# Calculated density of states near the Fermi level and defect formation energy for point defects in crystals that contain carbon

We calculate the density of states near the Fermi level and defect formation energy of 13 point defects in crystals that contain carbon with PBE, running Quantum ESPRESSO, and collect the results in this table.

```
crystal	crystal structure	defect	DOS within 0.4 eV of the Fermi level (states/eV per atom)	defect formation energy (eV)
TaSiC2	P3m1	Si vacancy (site 1 of 2), +1.5% biaxial strain in the (0001) plane, cell of 31 atoms	0.366	5.5
Nb2WCN2	P3m1	N vacancy (next to 3 Nb and 3 W), cell of 23 atoms	0.395	4.0
Nb2CN	Pmm2	Nb vacancy (next to 2 C and 4 N), cell of 31 atoms	0.504	4.0
Ti3Al2Mo3C4	P3m1	Ti vacancy (site 2 of 3), cell of 47 atoms	0.407	3.6
MoSi2C3	P3m1	Cu interstitial, cell of 25 atoms	0.315	2.9
ZrTiC2	P4/mmm	C vacancy (next to 2 Ti and 4 Zr), cell of 31 atoms	0.227	0.8
Si3C	P-4m2	Si vacancy (next to 2 C), cell of 31 atoms	0.204	0.8
TiTaNbC3	P2/m	Nb-on-Ta antisite, cell of 24 atoms	0.329	0.2
LaB4C2	Amm2	B vacancy (5-fold site), cell of 27 atoms	0.101	0.1
ZrHf3CN3	R3m	Zr-on-Hf antisite (site 3 of 3), cell of 32 atoms	0.282	0.1
TaSi3SnC3	Pmm2	Sn interstitial, cell of 33 atoms	0.141	-0.2
SiC	Imm2	C-on-Si antisite (site 1 of 3), cell of 30 atoms	0.049	-0.2
Si2GeC	R3m	C-on-Ge antisite, +0.5% biaxial strain in the (0001) plane, cell of 28 atoms	0.171	-0.8
```

The table's highest density of states near the Fermi level belongs to the Nb vacancy in Nb2CN (0.504 states/eV per atom), its lowest to the C-on-Si antisite in SiC (0.049 states/eV per atom). As a rule, though not without exceptions, the defect formation energy is higher where the density of states near the Fermi level is higher. The Ti vacancy in Ti3Al2Mo3C4 and the Si vacancy in TaSiC2 run against this tendency: the Ti vacancy in Ti3Al2Mo3C4 has the higher density of states near the Fermi level (0.407 states/eV per atom against 0.366 states/eV per atom), yet its defect formation energy is lower (3.6 eV against 5.5 eV). For the 3 crystals that contain niobium, the density of states near the Fermi level averages 0.409 states/eV per atom, compared with 0.226 states/eV per atom for the rest.